For 13 point defects in crystals that contain germanium, we calculated the density of states near the Fermi level and substitution energy with PBEsol, using SIESTA 5.4.2. The results are collected in the table below.

```
crystal     crystal structure                                                                defect  DOS within 0.4 eV of the Fermi level (states/eV per atom)  substitution energy (eV)
WMoSi3Ge                 P4mm                                            Sb-doped, cell of 24 atoms                                                       0.18                      1.67
Si3Ge2C                  P3m1                                            Sb-doped, cell of 24 atoms                                                       0.17                      1.06
Sr2Ni2SiGe               Pmm2                                            Al-doped, cell of 24 atoms                                                       0.79                      0.89
Ge7SnC4                    Cm                                             P-doped, cell of 36 atoms                                                       0.19                      0.87
Pd6Si2Ge                P-62m                                            As-doped, cell of 27 atoms                                                       0.20                      0.84
Si4Ge5Sn                  R3m                                            Sb-doped, cell of 30 atoms                                                       0.15                      0.75
NbGeSb                 P4/nmm                                            Bi-doped, cell of 24 atoms                                                       0.27                      0.72
CaBe2Ge2               P4/nmm                                            Ga-doped, cell of 30 atoms                                                       0.17                      0.59
GeSb2Te4                 R-3m                                            As-doped, cell of 28 atoms                                                       0.39                      0.04
MoSiGe                   I4mm                                            Nb-doped, cell of 27 atoms                                                       0.22                     -0.14
Si7Ge                    R-3m  As-doped, +0.8% biaxial strain in the (0001) plane, cell of 32 atoms                                                       0.45                     -0.30
Ni2Ge                P6_3/mmc                                            Si-doped, cell of 36 atoms                                                       0.56                     -0.87
SnGeSiC                   R3m                                             B-doped, cell of 28 atoms                                                       0.10                     -0.89
```

Of all entries, Al-doped Sr2Ni2SiGe has the highest density of states near the Fermi level (0.79 states/eV per atom), while B-doped SnGeSiC has the lowest (0.10 states/eV per atom). For these crystals, knowing the substitution energy tells you little about the density of states near the Fermi level. The 3 crystals that contain tin have a mean density of states near the Fermi level of 0.15 states/eV per atom, the others one of 0.34 states/eV per atom.